For 10 crystals that contain molybdenum, we calculated the density and formation energy with r2SCAN+rVV10, using the unnamed plane-wave code, and collect the results in the following table. Unlike the other columns, the mean atomic mass does not come from the calculations but simply from the formula.

| crystal | structure | density (g/cm³) | mean atomic mass (u) | formation energy (eV/atom) |
|---|---|---|---|---|
| NbMoSi3C5 | Cm | 4.773 | 33 | 0.174 |
| Co3Mo3Si2GeSn | Pm | 8.201 | 71 | -0.022 |
| WMoTe4 | Cm | 8.454 | 132 | -0.192 |
| Cr2WMoSi8 | P-1 | 6.735 | 51 | -0.333 |
| AlRu2Mo | Heusler | 9.674 | 81 | -0.343 |
| TiMo3Te8 | P-6m2 | 7.164 | 113 | -0.398 |
| TiMo3Se8 | P-6m2 | 6.372 | 81 | -0.848 |
| NbMoSe4 | Cm | 6.591 | 84 | -0.864 |
| WMo3S8 | P-6m2 | 5.572 | 61 | -1.051 |
| TiMo3S8 | P-6m2 | 4.467 | 49 | -1.148 |

Looking down the table, one sees that the density mostly follows the mean atomic mass: crystals with a higher mean atomic mass usually have a higher density. A comparison of NbMoSe4 with Co3Mo3Si2GeSn runs against this tendency: NbMoSe4 has a higher mean atomic mass (84 u against 71 u), and yet its density, 6.591 g/cm³, is lower than the 8.201 g/cm³ of Co3Mo3Si2GeSn. NbMoSe4 is less dense than Co3Mo3Si2GeSn despite its heavier atoms. The reason is the volume per atom, 21.2 Å³ compared with 14.4 Å³, and because density is mean atomic mass divided by this volume, nothing else is needed to explain it.